The values in the table were not taken from experiment but calculated with r2SCAN in VASP 6.6.1: they gave the densities of 20 crystals that contain sodium. We obtained the mean atomic mass from the formula of each crystal, not from the calculations.

```
crystal,mean atomic mass (u),density (g/cm³)
Na3TaNb2O9 (Amm2),38.6,5.177
Cs2NaBiI6 (P4/mmm),125.9,4.384
Na5BrCl4 (R-3m),33.7,2.485
NaAgCl2 (P4/mmm),50.4,3.910
NaCuH2S2 (Pm),25.4,2.640
Na2S3 (Cmc2_1),28.4,2.228
NaBr (Cmcm),51.4,3.056
Na3InS2 (Pmmm),41.3,2.486
Na2MgPb (P6_3/mmc),69.4,4.071
Cs2NaInCl6 (Fm-3m),61.6,3.482
NaSr2SiCl (P4mm),52.4,2.002
Na2O (antifluorite),20.7,2.487
NaYbSe2 (R-3m),88.5,5.990
NaGaS2 (I-42d),39.2,2.867
Na4TaSb3O12 (P-1),41.5,6.051
NaHf2BiO6 (P4/mmm),68.5,8.443
Na2PC2N (Pmm2),19.2,1.635
KNaH4N2 (Pm),11.8,1.612
Na2HgI4 (I-4),107.7,4.072
Na2SO4 (Fddd),20.3,2.730
```

- At one end of the range stood NaHf2BiO6, with a density of 8.443 g/cm³, the highest density in the table. At the other end stood KNaH4N2, with 1.612 g/cm³.
- When the crystals were compared by mean atomic mass and by density, a higher mean atomic mass was mostly matched by a higher density.
- Comparing NaSr2SiCl with Na3TaNb2O9 gave a counterexample. The mean atomic mass of NaSr2SiCl, 52.4 u, was higher than that of Na3TaNb2O9, 38.6 u, whereas its density, 2.002 g/cm³, was lower than the 5.177 g/cm³ found for Na3TaNb2O9.
- For NaSr2SiCl the mean atomic mass was higher than for Na3TaNb2O9, but the density was lower. The volume per atom explained this: 43.43 Å³ for NaSr2SiCl, 12.40 Å³ for Na3TaNb2O9. With density equal to mean atomic mass over volume per atom, the larger volume gave NaSr2SiCl the lower value.
- For Na3InS2 and Na4TaSb3O12, the mean atomic mass hardly differed (41.3 u against 41.5 u), yet the density was 2.486 g/cm³ for the first and 6.051 g/cm³ for the second.